Volume per atom, minimum optical phonon frequency, formation energy and maximum zone-centre phonon frequency without LO shift of crystals that contain niobium

We ran r2SCAN calculations in VASP 6.6.1 on 6 crystals that contain niobium, and what you see in the table are the resulting volume per atom, minimum optical phonon frequency, formation energy and maximum zone-centre phonon frequency without LO shift.

| crystal | volume per atom (Å³) | min. optical phonon at Γ (cm⁻¹) | formation energy (eV/atom) | max. phonon at Γ, no LO shift (cm⁻¹) |
|---|---|---|---|---|
| NbPbAsO6 (P312) | 13.69 | −43 | −1.931 | 739.3 |
| NbPt (Pmma) | 16.22 | 84 | −0.698 | 208.2 |
| NbPt2 (I4/mmm) | 16.25 | 108 | −0.753 | 171.7 |
| ScNbC2 (P4/mmm) | 11.68 | 109 | −0.763 | 622.7 |
| NbAlCu2 (P4/mmm) | 13.80 | 147 | −0.143 | 298.2 |
| NbRe (Cmmm) | 16.11 | 153 | −0.215 | 240.6 |

The volume per atom spans from 11.68 Å³ for ScNbC2 up to 16.25 Å³ for NbPt2. If you sort by maximum zone-centre phonon frequency without LO shift, the volume per atom mostly goes down, so a higher maximum zone-centre phonon frequency without LO shift tends to come with a smaller volume per atom. Against the trend, NbPbAsO6 has a higher maximum zone-centre phonon frequency without LO shift than ScNbC2, 739.3 cm⁻¹ against 622.7 cm⁻¹, and a volume per atom that is larger, 13.69 Å³ against 11.68 Å³. A quick word on the signs in this table. Negative phonon frequencies here represent imaginary frequencies, which tell us that the structure is not stable in the form we gave it.